Calculated distance to the site's neighbours, substitution energy and change in volume per atom of point defects in crystals that contain selenium

Below are calculated values of the distance to the site's neighbours, substitution energy and change in volume per atom for 11 point defects in crystals that contain selenium. The method is PBE+D3(BJ), and the program is the unnamed code.

| crystal | crystal structure | defect | mean distance to neighbours (Å) | substitution energy (eV) | change in volume (%) |
|---|---|---|---|---|---|
| W2SeS3 | C2/m | Fe-doped, cell of 24 atoms | 2.374 | 2.4 | -0.447 |
| TaWSe3S | P3m1 | P-doped, cell of 24 atoms | 2.442 | 2.0 | -0.012 |
| HfSn2SeS5 | P3m1 | P-doped, cell of 36 atoms | 2.619 | 1.7 | -0.534 |
| Al3Ga5Se8 | P3m1 | Cd-doped, cell of 64 atoms | 2.605 | 1.2 | 0.047 |
| SiSe2 | Ibam | Br-doped, cell of 36 atoms | 2.490 | 0.9 | -0.437 |
| NbW2Se2S4 | Cm | Br-doped, cell of 27 atoms | 2.574 | 0.6 | 1.818 |
| Al4TeSeS2 | P3m1 | Zn-doped, cell of 32 atoms | 2.617 | 0.3 | -1.320 |
| HfTaSeS3 | P3m1 | Y-doped, cell of 24 atoms | 2.628 | 0.3 | 0.748 |
| PtSnSe3S | P3m1 | Sb-doped, cell of 24 atoms | 2.658 | 0.2 | -0.646 |
| HfSeS | P-3m1 | Br-doped, cell of 48 atoms | 2.768 | -0.3 | -0.187 |
| Hf2TiSe6 | P-3m1 | Sc-doped, cell of 36 atoms | 2.664 | -0.8 | 0.889 |

The distance to the site's neighbours is largest for Br-doped HfSeS, with 2.768 Å. It is smallest for Fe-doped W2SeS3, with 2.374 Å. The table shows an inverse link. A higher substitution energy mostly comes with a smaller distance to the site's neighbours. P-doped HfSn2SeS5 and Br-doped NbW2Se2S4 go against this tendency. The substitution energy of P-doped HfSn2SeS5 is higher, 1.7 eV against 0.6 eV. Yet its distance to the site's neighbours is larger, 2.619 Å against 2.574 Å. The distance to the site's neighbours averages 2.463 Å over the 3 crystals that contain tungsten. Over the rest it averages 2.631 Å. Each defect is neutral. Its energy is given for atoms exchanged with the pure elements.